## The distance to the site's neighbours and change in volume per atom of point defects in crystals that contain germanium from calculation

We calculated the distance to the site's neighbours and change in volume per atom of 19 point defects in crystals that contain germanium with PBE in VASP 6.6.1. The table collects the results.

```
crystal    crystal structure                                                                defect  mean distance to neighbours (Å)  change in volume (%)
GeTe                     R3m  Br-doped, +1.6% biaxial strain in the (0001) plane, cell of 32 atoms                            3.158                 −0.43
Pt4Si3Ge                  Pm                       8.33% Bi, −3% biaxial strain in the (001) plane                            2.870                  3.77
GeS                      R3m                      12.5% Sb, −3% biaxial strain in the (0001) plane                            2.729                  6.02
Si3Ge3Sn2                 Cm                                                              8.33% As                            2.636                  0.79
SiGe                   P-3m1                                                              16.7% Pb                            2.619                  5.94
Ge5Sn3                  P3m1                                                                 20% P                            2.506                 −1.72
Si3Ge                 P2_1/m                                                               12.5% P                            2.404                 −0.68
Si2Ge                   P3m1                                                               3.12% P                            2.386                 −0.40
Si3Ge5Sn2                R3m                                                                 20% C                            2.298                 −9.97
Si3GeC2                 Imm2                                                                 10% P                            2.262                  4.45
HfGeSn2O8               Imm2                                                                25% Bi                            2.206                  3.13
GeSn3O8                 Pmmm                                             F-doped, cell of 24 atoms                            2.192                  3.43
SiGeSn2O8               Imm2                                                              16.7% Bi                            2.174                  2.41
HfTi2GeO8               P2/m                                             F-doped, cell of 24 atoms                            2.138                  1.65
Ge2SiN4                I-42d                                            Sb-doped, cell of 28 atoms                            2.100                  3.63
Si2GeN4                   Pm                                                              8.33% Sb                            2.073                  3.10
GeO2                  rutile                                                              12.5% Ag                            2.043                  4.04
ZnGeO3                   R-3                                                                25% Ga                            2.005                  0.48
Si3GeO8                 Cmmm                                             B-doped, cell of 24 atoms                            1.957                  2.32
```

For these crystals, change in volume per atom and distance to the site's neighbours are not clearly related. Of all entries, GeS with 12.5% Sb has the largest change in volume per atom and Si3Ge5Sn2 with 20% C the smallest change in volume per atom, with 6.02 % and −9.97 %.